# Calculated minimum direct gaps of crystals that contain lanthanum

The table below holds 11 crystals that contain lanthanum. Its columns give the minimum direct gaps. The values come from calculations with PBE in FLEUR. The crystal structures were relaxed beforehand with PBEsol. The mean atomic mass is not a calculated result. It follows directly from the formula.

\begin{tabular}{lrr}
\hline
crystal & mean atomic mass (u) & minimum direct gap (eV) \\
\hline
LaScAl2O6 (I-42m) & 33.38 & 3.1 \\
La2Ti2O7 (Fd-3m) & 44.14 & 2.9 \\
La3Ti2N3O4 (I-4m2) & 51.54 & 1.0 \\
LaOF (half-Heusler) & 57.97 & 5.0 \\
LaCl3 (P6\_3/m) & 61.31 & 4.0 \\
LaLuO3 (P2\_1/m) & 72.38 & 4.1 \\
LaCuSeO (P4/nmm) & 74.36 & 1.5 \\
LaBr3 (P6\_3/m) & 94.66 & 3.2 \\
CsLaAsCl (R3m) & 95.55 & 1.6 \\
La2I3Br3 (P-6) & 112.28 & 2.6 \\
LaI3 (P6\_3/m) & 129.90 & 2.3 \\
\hline
\end{tabular}

- Of all crystals in the table, LaOF has the largest minimum direct gap, at 5.0 eV. The smallest minimum direct gap belongs to La3Ti2N3O4, at 1.0 eV.
- There is no clear tendency linking the minimum direct gap to the mean atomic mass here.
- Down one group, in the series LaCl3 4.0 eV, LaBr3 3.2 eV, LaI3 2.3 eV, the minimum direct gap decreases steadily.